### Crystals of space group P4mm: volume per atom and density from calculation

For 9 crystals of space group P4mm, the volume per atom and density were computed with rVV10 in the unnamed code, and the results appear in the table. No calculation was needed for the mean atomic mass, which followed from each formula.

```
crystal    volume per atom (Å³)  mean atomic mass (u)  density (g/cm³)
Pb2SeS                     29.0                131.36             7.52
SrPbO2                     18.6                 81.70             7.31
MgPbO2                     18.1                 65.88             6.03
In2CdSnO4                  18.1                 65.59             6.01
ZnFeO2                     11.0                 38.31             5.77
Ge3Sn5O8                   17.3                 58.71             5.63
CuSnO2                     15.9                 53.56             5.60
GeSnO2                     16.8                 55.83             5.52
MgGeSe2                    26.3                 63.72             4.03
```

Crystals with a larger volume per atom mostly had a higher mean atomic mass as well. Not every pair followed this tendency. MgGeSe2 had the larger volume per atom (26.3 Å³ against 18.1 Å³ for MgPbO2), yet its mean atomic mass was lower: 63.72 u against 65.88 u. At one end of the range was Pb2SeS, with a volume per atom of 29.0 Å³. At the other was ZnFeO2, with 11.0 Å³.